### Minimum direct gaps of selected crystals of space group P-3m1

The minimum direct gaps of 11 crystals of space group P-3m1 were calculated with GLLB-SC, using GPAW, and are collected in the table. The geometries used here come from relaxations with PBEsol. The mean atomic mass is not a calculated result. It follows from the formula.

| crystal | minimum direct gap (eV) | mean atomic mass (u) |
|---|---|---|
| Pb3Se2S | 0.83 | 135 |
| SrCa2F6 | 13.06 | 31 |
| SrMg2As2 | 3.11 | 57 |
| BaCa2S3 | 4.54 | 52 |
| Al2InN3 | 4.43 | 35 |
| Sc2O3 | 6.89 | 28 |
| CaCd2Sb2 | 0.54 | 102 |
| Cs2PdC2 | 3.50 | 79 |
| SiGe | 0.64 | 50 |
| Ca3Sb2 | 1.84 | 73 |
| BaCa2Sb2 | 2.77 | 92 |

The extremes of minimum direct gap are SrCa2F6 with 13.06 eV and CaCd2Sb2 with 0.54 eV. There is a general tendency for the mean atomic mass to decrease as the minimum direct gap increases. Compare Cs2PdC2 with SiGe: the minimum direct gap is 3.50 eV and 0.64 eV respectively, so Cs2PdC2 has the larger minimum direct gap, yet its mean atomic mass is higher (79 u against 50 u).